### Results for crystals of space group Immm that contain boron: calculated density, maximum zone-centre phonon frequency without LO shift and lattice parameter a

Calculations with PET-OMat-S in UPET 0.3.1 provided the density, maximum zone-centre phonon frequency without LO shift and lattice parameter a of 7 crystals of space group Immm that contain boron, which are presented in the following table.

| crystal | density (g/cm³) | max. phonon at Γ, no LO shift (cm⁻¹) | a (Å) |
|---|---|---|---|
| CrB4 | 4.3 | 910.1 | 2.8552 |
| Sc2BN3 | 4.0 | 704.8 | 2.8925 |
| WB4 | 8.8 | 812.2 | 2.9680 |
| MoB4 | 5.4 | 824.0 | 2.9692 |
| Fe2WB4 | 9.7 | 811.8 | 2.9869 |
| TaFe2B4 | 9.3 | 810.2 | 3.0099 |
| Hf4TiB5 | 9.9 | 562.8 | 3.3883 |

- Among the crystals in the table, Hf4TiB5 has the highest density, at 9.9 g/cm³, and Sc2BN3 has the lowest density, at 4.0 g/cm³.
- The data suggest a general tendency: where the lattice parameter a is larger, the density is usually higher too.
- An exception is Sc2BN3. Its lattice parameter a (2.8925 Å) is larger than that of CrB4 (2.8552 Å), yet its density, 4.0 g/cm³, is lower than the 4.3 g/cm³ of CrB4.
- A steady rise in density is seen when one element is exchanged for the one below it in its group: CrB4 4.3 g/cm³, MoB4 5.4 g/cm³, WB4 8.8 g/cm³.